### Calculated c-axis Drude plasma energy and lattice parameter a of crystals of space group P3m1

Using VASP 6.6.1 and r2SCAN, we calculated the c-axis Drude plasma energy and lattice parameter a of 6 crystals of space group P3m1, and the table that follows lists them for each crystal.

| crystal | c-axis Drude plasma energy (eV) | a (Å) |
|---|---|---|
| AuPd2SnSb | 5.082 | 4.4966 |
| Hf2VCN2 | 2.547 | 3.1670 |
| TiIn2Ag | 1.583 | 3.1264 |
| TiNbC | 4.197 | 3.0842 |
| NbVC | 2.969 | 3.0182 |
| AlWCO | 2.644 | 3.0030 |

The c-axis Drude plasma energy ranges from 1.583 eV for TiIn2Ag up to 5.082 eV for AuPd2SnSb. Knowing the c-axis Drude plasma energy of a crystal here tells you little about its lattice parameter a, since the two show no clear connection.

Calculations of this kind do not show whether all of these crystals can actually be made, and some of them exist only on paper.